Calculated band gaps of crystals that contain nitrogen

Here we look at 11 crystals that contain nitrogen. Their band gaps, as listed below, are results of calculations with PBE+D3(BJ), performed in the unnamed code. The mean atomic mass given in the table is not a result of the calculations. It follows directly from the chemical formula.

\begin{tabular}{lrrr}
\hline
crystal & structure & band gap (eV) & mean atomic mass (u) \\
\hline
PN & P4/mmm & 0.0 & 22.5 \\
ZrN & rock salt & 0.0 & 52.6 \\
PN & Pmmm & 0.0 & 22.5 \\
ZnSnN2 & Pna2\_1 & 0.2 & 53.0 \\
GaN & rock salt & 0.6 & 41.9 \\
Hf3N4 & I-43d & 1.1 & 84.5 \\
H4C6NClO2 & P1 & 3.1 & 11.3 \\
BN & R-3m & 3.9 & 12.4 \\
Si3N4 & P6\_3/m & 4.3 & 20.0 \\
BN & P-6m2 & 4.4 & 12.4 \\
BH12C4N & P-1 & 5.4 & 4.7 \\
\hline
\end{tabular}

It is useful to divide the table into two groups. For the 3 crystals that contain boron, the mean band gap is 4.6 eV. For the other crystals it is 1.2 eV. Broadly speaking, the mean atomic mass decreases as the band gap increases in this set, so that a larger band gap generally means a lower mean atomic mass. Not every crystal fits this picture. For Hf3N4 the band gap is 1.1 eV, which is larger than the 0.0 eV of PN (P4/mmm), but for PN (P4/mmm) the mean atomic mass is 22.5 u, and that of Hf3N4, 84.5 u, is higher.